The maximum shift of a host atom, defect formation energy and maximum gap near the Fermi level of 12 point defects in crystals that contain zirconium were calculated with r2SCAN. The program was the unnamed code. The results are in the table.

| crystal | crystal structure | defect | max. shift of a host atom (Å) | defect formation energy (eV) | max. gap near the Fermi level (eV) |
|---|---|---|---|---|---|
| ZrPtSn2Se4S4 | – | Sn vacancy, sheet, cell of 35 atoms | 1.143 | 3.62 | 0.731 |
| SrZrTeO6 | P312 | O vacancy, cell of 26 atoms | 0.365 | 3.34 | 2.648 |
| ZrHf2Ni4Sb4 | I-42m | Sb interstitial, cell of 34 atoms | 0.209 | 2.28 | 0.510 |
| ZrHfTiGeO8 | I-4 | Zr-on-Ge antisite, cell of 60 atoms | 0.200 | -4.68 | 3.672 |
| ZrHfGe2O8 | I-4 | Li interstitial, cell of 25 atoms | 0.173 | 1.70 | 4.776 |
| ZrHfTi2O8 | Pmm2 | Hf-on-Ti antisite (site 2 of 2), cell of 24 atoms | 0.172 | -1.25 | 2.582 |
| ZrO2 | P4_2/nmc | O vacancy, cell of 47 atoms | 0.168 | 0.60 | 2.815 |
| ZrTi3O8 | Cmmm | Zr-on-Ti antisite (site 1 of 2), cell of 24 atoms | 0.127 | -0.87 | 2.559 |
| Sr2ZrCu2Se5 | C2/m | Cu vacancy, cell of 29 atoms | 0.122 | 0.57 | 0.281 |
| ZrHf3Si4Se2S2 | I4mm | Se-on-S antisite, cell of 48 atoms | 0.037 | 0.49 | 0.284 |
| ZrHfSO3 | Pmm2 | Hf-on-Zr antisite, cell of 24 atoms | 0.022 | 0.01 | 2.458 |
| Zr4HfO10 | I4/m | Hf-on-Zr antisite, cell of 45 atoms | 0.010 | -0.09 | 3.945 |

Of all the crystals, the Li interstitial in ZrHfGe2O8 has the largest maximum gap near the Fermi level. It is 4.776 eV. At the other end stands the Cu vacancy in Sr2ZrCu2Se5, with 0.281 eV. In this table, knowing the defect formation energy does not tell us much about the maximum gap near the Fermi level. Take the 8 crystals that contain oxygen. Their maximum gap near the Fermi level is 3.182 eV on average. The remaining crystals average 0.452 eV.